# Calculated effective hole mass and band gap for crystals that contain phosphorus

The table below lists the effective hole mass and band gap of 15 crystals that contain phosphorus, as calculated with optB88-vdW in SIESTA. The crystal structures had been relaxed with PBEsol before these calculations. Of the quantities listed, only the mean atomic mass is obtained from the formula rather than from the calculations.

```
crystal             mean atomic mass (u)  hole mass (mₑ)  band gap (eV)
Ga4As3P (R3m)                      66.83            0.10          0.654
Ga3As2P (P3m1)                     65.00            0.14          0.788
AlGa4As4P (R3m)                    63.65            0.13          0.871
Sr6GaP5 (P6_3/mcm)                 62.53            0.96          1.146
AlGa2In2P5 (Imm2)                  55.09            0.22          1.346
Al3Ga3As4P2 (P3m1)                 54.31            0.20          1.098
Al2GaIn2P5 (Cm)                    50.82            0.27          1.636
AlGaAsP (Pm)                       50.65            0.22          1.312
Al6As5P (Cm)                       47.29            0.27          1.585
Al3GaIn2P6 (P-4m2)                 47.18            0.27          1.624
Al4As3P (R3m)                      45.46            0.27          1.517
Al3As2P (Cc)                       43.63            0.29          1.576
K2BiPCO7 (P2_1/m)                  36.85            1.51          3.919
Al6AsP5 (Cm)                       32.64            0.34          1.583
GaBPN (P3m1)                       31.38            0.41          0.608
```

The effective hole mass and the mean atomic mass tend to move in opposite directions: where the effective hole mass is larger, the mean atomic mass is usually lower. Compare Sr6GaP5 with Al3GaIn2P6. The effective hole mass is larger for Sr6GaP5 (0.96 mₑ, against 0.27 mₑ), while the mean atomic mass of Sr6GaP5 is higher (62.53 u, against 47.18 u). Separating the 9 crystals that contain arsenic from the others gives mean effective hole masses of 0.22 mₑ and 0.61 mₑ, respectively.